# Table of formation energy, mean nearest-neighbour distance and density of states near the Fermi level for crystals that contain calcium

Calculations with r2SCAN in the unnamed code gave the formation energy, mean nearest-neighbour distance and density of states near the Fermi level of 9 crystals that contain calcium shown in the table.

```
crystal      structure  formation energy (eV/atom)  mean nearest-neighbour distance (Å)  DOS within 0.2 eV of the Fermi level (states/eV per atom)
Ca2LiRuO6         I4/m                       -2.04                                1.991                                                       0.32
Ca2LiOsO6        Fm-3m                       -2.14                                2.040                                                       0.41
Ca2TaBiO6       P4/mmm                       -2.33                                2.209                                                       0.10
CaAl2Ge2         P-3m1                       -0.48                                2.637                                                       0.06
Ca6PbBiN2        Fm-3m                       -1.06                                2.648                                                       0.44
CaCu2Sn2        P4/nmm                       -0.31                                2.731                                                       0.38
CaHgCl3            R3c                       -1.69                                2.780                                                       0.61
CaPt2      cubic Laves                       -1.03                                2.861                                                       0.65
CaYMg4           F-43m                       -0.11                                3.221                                                       0.62
```

Formation energy ranges from -2.33 eV/atom for Ca2TaBiO6 to -0.11 eV/atom for CaYMg4. Mean nearest-neighbour distance and formation energy tend to rise together across the table.

One exception: mean nearest-neighbour distance is 2.780 Å for CaHgCl3 and 2.637 Å for CaAl2Ge2, while formation energy is -1.69 eV/atom for CaHgCl3 and -0.48 eV/atom for CaAl2Ge2, so the formation energy of CaHgCl3 is lower despite its larger mean nearest-neighbour distance. For the 3 entries that contain oxygen, the mean formation energy is -2.17 eV/atom. It is -0.78 eV/atom for all other entries. For CaCu2Sn2 and CaHgCl3, mean nearest-neighbour distance is nearly the same, 2.731 Å and 2.780 Å. Formation energy, at -0.31 eV/atom and -1.69 eV/atom, is clearly different.

Whether each crystal can be synthesised is not determined by calculations of this kind, and some of them are hypothetical.